The table lists the band gaps of 7 crystals that contain aluminium, calculated with PBE+D3 in Quantum ESPRESSO 7.5. The geometries used here came from an earlier relaxation with PBE. The mean atomic mass came from the formula, not from the calculations.

```
crystal    structure  band gap (eV)  mean atomic mass (u)
AlGaInSb3       Imm2          0.000                  96.1
SrZnAlSi2       P3m1          0.000                  47.2
AlSn2         I4/mmm          0.000                  88.1
Al2GaInO6         R3          2.978                  33.5
RbAlO2         Fd-3m          3.378                  36.1
LuAl2GaO6         R3          4.085                  39.5
Al2O3         Pna2_1          4.864                  20.4
```

Taken as a group, the 4 crystals that contain oxygen averaged 3.826 eV in band gap, the remaining ones 0.000 eV. A larger band gap tended to go with a lower mean atomic mass. A counterexample was LuAl2GaO6 compared with Al2GaInO6. Its band gap of 4.085 eV exceeded the 2.978 eV of Al2GaInO6, but its mean atomic mass of 39.5 u was higher than the 33.5 u of Al2GaInO6.